# Formation energy, band gap, density and volume per atom across crystals that contain germanium

This table gives calculated formation energy, band gap, density and volume per atom for 6 crystals that contain germanium. The calculations used revPBE and were run in Quantum ESPRESSO.

```
crystal  structure  formation energy (eV/atom)  band gap (eV)  density (g/cm³)  volume per atom (Å³)
SiGeO4         I-4                     -2.0977          4.689             2.79                16.327
Si2GeC       P-4m2                      0.3188          0.000             3.79                15.443
SiGe3        P-4m2                      0.0191          0.183             4.40                23.218
Ge3C         P-4m2                      0.5410          0.000             5.37                17.788
GeSn2C       P-4m2                      0.6382          0.000             5.82                22.960
WGe2        I4/mmm                      0.1037          0.000            11.69                15.585
```

Crystals with a larger band gap tend to have a lower density. The tendency does not hold for SiGe3 and Si2GeC. With 0.183 eV, SiGe3 has a larger band gap than Si2GeC (0.000 eV), while its density, 4.40 g/cm³, is higher than that of Si2GeC (3.79 g/cm³). Of all entries, WGe2 has the highest density (11.69 g/cm³) and SiGeO4 the lowest density (2.79 g/cm³). In the table, 3 crystals contain silicon. Their mean density is 3.66 g/cm³, compared with 7.63 g/cm³ for the rest.

Band gaps calculated with revPBE are usually smaller than measured ones.